This table gives the longitudinal speed of sound, lattice parameter a, elastic constant C44 and Young's modulus of 15 crystals with the Heusler structure. The values are results of calculations with MACE-MPA-0 in MACE.

```
crystal  longitudinal speed of sound (km/s)  a (Å)  C44 (GPa)  Young's modulus (GPa)
Li2LuMg                               3.632   7.09       20.4                     39
LiAl2Co                               7.048   5.84       95.2                    173
AlFe2Mo                               6.534   5.86      121.6                    234
TiAlNi2                               6.042   5.88       92.4                    147
CoRu2Sn                               5.259   6.16      113.5                    198
MnRu2Sn                               5.709   6.25      113.3                    248
Lu2MgAl                               3.835   7.23       55.7                     87
Ta2CoW                                4.762   6.31       82.1                    228
HfRu2Sn                               5.372   6.41      121.8                    276
TmInAg2                               3.387   6.95       45.1                     74
TiRu2Sn                               6.267   6.25      126.3                    305
PrMgCd2                               3.455   7.37       28.3                     60
CsNa2Bi                               2.740   8.28        9.3                     26
TiTaRu2                               5.029   6.24       64.7                    161
GaFeCo2                               6.270   5.74      150.7                    248
```

Among these crystals, the lattice parameter a of CsNa2Bi is largest, namely 8.28 Å. That of GaFeCo2 is smallest, namely 5.74 Å. On the whole, the lattice parameter a is smaller where the longitudinal speed of sound is higher. This is a tendency, not a law.

Compare TiRu2Sn and CoRu2Sn. The longitudinal speed of sound of TiRu2Sn is higher, at 6.267 km/s against 5.259 km/s. Yet its lattice parameter a is larger: 6.25 Å against 6.16 Å. The same holds for Lu2MgAl and TmInAg2. The longitudinal speed of sound of Lu2MgAl is 3.835 km/s, and that of TmInAg2 is 3.387 km/s. Thus Lu2MgAl has the higher longitudinal speed of sound. Its lattice parameter a of 7.23 Å is nevertheless larger than the 6.95 Å of TmInAg2.